### Calculated effective hole mass and minimum direct gap of crystals of three elements

The table lists the effective hole mass and minimum direct gap of 13 crystals of three elements, all calculated with revPBE+D3(BJ) in SIESTA.

| crystal | hole mass (mₑ) | minimum direct gap (eV) |
|---|---|---|
| ZnSnN2 (Pna2_1) | 0.2 | 0.342 |
| Ga3InSe4 (P3m1) | 0.2 | 0.563 |
| ZnSiN2 (R3m) | 0.6 | 0.836 |
| GaInP2 (R3m) | 0.2 | 0.889 |
| AlIn2N3 (Cmc2_1) | 0.4 | 1.098 |
| ZnAu2O4 (I4_1/amd) | 1.2 | 1.117 |
| ZnPb3O4 (P4mm) | 2.4 | 1.749 |
| ZnGeN2 (Pna2_1) | 0.5 | 1.963 |
| MgSnO2 (P2_1/m) | 1.1 | 2.241 |
| Al3AsP2 (P3m1) | 0.3 | 2.523 |
| Mg2ZnO3 (P-3m1) | 1.1 | 3.361 |
| ZnSiN2 (Pna2_1) | 1.2 | 3.974 |
| K2Na3F5 (R-3m) | 3.3 | 6.280 |

Taken over the whole table, a larger minimum direct gap is mostly found together with a larger effective hole mass. With an effective hole mass of 1.2 mₑ, ZnAu2O4 exceeds Al3AsP2 (0.3 mₑ) in this respect, yet the minimum direct gap of ZnAu2O4, 1.117 eV, is smaller than that of Al3AsP2, 2.523 eV. A further case runs counter to this pattern. Of the two, ZnPb3O4 has the larger effective hole mass (2.4 mₑ, against 1.1 mₑ for Mg2ZnO3), and still its minimum direct gap is smaller, with 1.749 eV compared with 3.361 eV. The 3 crystals that contain indium have a mean effective hole mass of 0.3 mₑ, the others one of 1.2 mₑ.